# Crystals of space group Cm, computed formation energy, density of states near the Fermi level and volume per atom

This entry records calculated formation energy, density of states near the Fermi level and volume per atom for 11 crystals of space group Cm. All values were obtained with PBEsol as implemented in VASP.

| crystal | formation energy (eV/atom) | DOS within 0.2 eV of the Fermi level (states/eV per atom) | volume per atom (Å³) |
|---|---|---|---|
| NbWSi2Ge2 | -0.34 | 0.3 | 14.65 |
| PtW2Si3 | -0.20 | 0.5 | 14.11 |
| Ga3BAs3N | -0.08 | 0.1 | 17.49 |
| GaIn3Te3Se | -0.30 | 0.4 | 26.96 |
| Co4SiGe3 | -0.37 | 0.5 | 12.54 |
| TaW3C2N2 | -0.59 | 0.2 | 10.33 |
| GePb4C | 0.61 | 0.3 | 28.61 |
| Si3Sn2 | 0.12 | 0.1 | 25.31 |
| InAu | -0.08 | 0.4 | 20.72 |
| IrTeS | -0.30 | 0.3 | 20.05 |
| Cu2HgSiTe3Se | -0.13 | 0.0 | 26.01 |

In most cases, a crystal with a higher formation energy also has a larger volume per atom. Comparing Ga3BAs3N with GaIn3Te3Se gives a counterexample. The formation energy is higher for Ga3BAs3N (-0.08 eV/atom against -0.30 eV/atom), while the volume per atom is smaller (17.49 Å³ against 26.96 Å³). Of the crystals in the table, GePb4C has the largest volume per atom (28.61 Å³) and TaW3C2N2 the smallest (10.33 Å³). Averaged over the 3 crystals that contain tungsten, the volume per atom is 13.03 Å³. For the others the average is 22.21 Å³.